The Debye temperature and elastic constant C13 of crystals that contain yttrium

What follows is a table of 16 crystals that contain yttrium with their Debye temperature and elastic constant C13, each value calculated with PET-OMAD-S in UPET.

```
crystal    structure  elastic Debye temperature (K)  C13 (GPa)
Y3ZrB8        P6/mmm                            788         73
YSc2AlN4         R3m                            753         91
Y2Sc2AlN5        R3m                            711         89
YScN2       I4_1/amd                            702         82
YAlN2           R-3m                            625         95
Y6ScAlN8        R-3m                            613         96
YPO4        I4_1/amd                            569         94
YScInN3         P3m1                            558         93
YCo2Si2       I4/mmm                            547         94
YInN2           R-3m                            477         92
YRu3B2        P6/mmm                            470        145
LaYRu6B4      P6/mmm                            429        141
LuYGaN3         P3m1                            360        108
YTaO4       I4_1/amd                            351         86
LuYMg6        P4/mmm                            253         39
LuYBiAs          R3m                            202         51
```

YRu3B2 comes out with the highest elastic constant C13 in the table (145 GPa), and LuYMg6 with the lowest elastic constant C13 (39 GPa). I looked for a link between the Debye temperature and the elastic constant C13, but within this table there is none that stands out.